## Mean nearest-neighbour distance and minimum direct gap of films with (010) faces that contain tellurium

We calculated mean nearest-neighbour distance and minimum direct gap for 16 films with (010) faces that contain tellurium. The method was PBEsol, and the program was VASP 6.6.1.

| crystal | crystal structure | film | mean nearest-neighbour distance (Å) | minimum direct gap (eV) |
|---|---|---|---|---|
| GeTe2O6(010) | P2_1/c | 6.9 Å | 1.9087 | 2.64 |
| Mg2Zn2Te3S(010) | Cm | 6.4 Å | 2.4804 | 2.11 |
| BeCd4Te3Se2(010) | Cm | 6.5 Å | 2.5177 | 1.65 |
| Cd4TeSeS2(010) | Cm | 8.6 Å | 2.5347 | 1.55 |
| Cd3TeSeS(010) | Cm | 6.5 Å | 2.5552 | 1.56 |
| Hg4TeSeS2(010) | Cm | 10.8 Å | 2.5561 | 0.44 |
| Ag4TeSe(010) | Pc | 8.7 Å | 2.6134 | 0.48 |
| Sb2Te2Se(010) | C2/m | 4.2 Å | 2.6614 | 1.21 |
| Bi3SbTe3Se3(010) | Cm | 4.2 Å | 2.6996 | 1.36 |
| Sn2TeS(010) | Cm | 8.5 Å | 2.7247 | 0.74 |
| Ge2BiSbTe5(010) | Cm | 6.1 Å | 2.7600 | 0.66 |
| Sc2Sb2Te5Se(010) | Cm | 6.0 Å | 2.7771 | 0.36 |
| LaAsTe(010) | Pnma | 8.3 Å | 2.7907 | 0.47 |
| CdHg2Te3(010) | Imm2 | 20.8 Å | 2.7932 | 0.32 |
| BiSbTe4(010) | C2/m | 4.6 Å | 2.8106 | 0.42 |
| SnPb2TeSe2(010) | Immm | 13.1 Å | 2.9072 | 0.46 |

Of all entries, GeTe2O6(010) has the largest minimum direct gap (2.64 eV). CdHg2Te3(010) has the smallest (0.32 eV). Crystals with a larger minimum direct gap mostly have a smaller mean nearest-neighbour distance. One exception involves Sn2TeS(010) and Hg4TeSeS2(010). Of the two, Sn2TeS(010) has the larger minimum direct gap, 0.74 eV to 0.44 eV. Its mean nearest-neighbour distance, at 2.7247 Å, is larger than the 2.5561 Å of Hg4TeSeS2(010). SnPb2TeSe2(010) likewise runs against the tendency when compared with Sc2Sb2Te5Se(010). The minimum direct gap of SnPb2TeSe2(010) is 0.46 eV, which is larger than the 0.36 eV of Sc2Sb2Te5Se(010). Its mean nearest-neighbour distance, however, is 2.9072 Å and thus larger than 2.7771 Å.